**Crystals that contain titanium: calculated bulk modulus, transverse speed of sound and maximum zone-centre phonon frequency without LO shift**

I ran PET-OMat-S calculations in UPET for 18 crystals that contain titanium, and the table gives the bulk modulus, transverse speed of sound and maximum zone-centre phonon frequency without LO shift that came out of them. Unlike the other columns, the mean atomic mass follows from the formula alone.

| crystal | structure | bulk modulus (GPa) | transverse speed of sound (km/s) | mean atomic mass (u) | max. phonon at Γ, no LO shift (cm⁻¹) |
|---|---|---|---|---|---|
| TiTaW2 | P4/mmm | 205 | 1.58 | 149 | 247 |
| Ti2InW | P4/mmm | 131 | 2.73 | 99 | 283 |
| TiAgPt2 | P-6m2 | 139 | 1.71 | 136 | 284 |
| TiTaSi | P3_212 | 165 | 3.09 | 86 | 309 |
| Ti3TaAl8 | Imm2 | 111 | 3.97 | 45 | 352 |
| Ti2TaAl12Mo | P4/mmm | 115 | 4.22 | 44 | 360 |
| TiW3Si8 | Immm | 195 | 4.16 | 69 | 404 |
| Ti3NiPd4Si8 | Pm | 141 | 2.58 | 53 | 455 |
| TiIn3O6 | R3 | 134 | 2.93 | 49 | 505 |
| TiWN | P3m1 | 237 | 3.17 | 82 | 563 |
| BaHfTi2O6 | R3 | 140 | 2.84 | 51 | 563 |
| TiMoN | P3m1 | 224 | 3.81 | 53 | 577 |
| TiNbCr2N2 | P4mm | 258 | 4.58 | 45 | 584 |
| Ti2Ta2VN5 | P-6m2 | 294 | 4.57 | 58 | 634 |
| ZrTi2CN2 | I4mm | 245 | 5.23 | 38 | 643 |
| TiAlC2 | R-3m | 209 | 4.70 | 25 | 689 |
| ZrTi2CrC4 | C2/m | 227 | 5.07 | 36 | 707 |
| Ti5MoC6 | C2/m | 265 | 5.68 | 34 | 711 |

The transverse speed of sound ranges from 1.58 km/s for TiTaW2 to 5.68 km/s for Ti5MoC6. As a tendency, the maximum zone-centre phonon frequency without LO shift and the transverse speed of sound rise together in this table. BaHfTi2O6 and Ti3TaAl8 go against this: with 563 cm⁻¹ against 352 cm⁻¹, BaHfTi2O6 has the higher maximum zone-centre phonon frequency without LO shift, while its transverse speed of sound (2.84 km/s) is lower than that of Ti3TaAl8 (3.97 km/s). The 4 crystals that contain carbon have a mean transverse speed of sound of 5.17 km/s, the others one of 3.28 km/s.

Calculations of this kind do not show whether all of these crystals can be made, and some of them exist only on paper.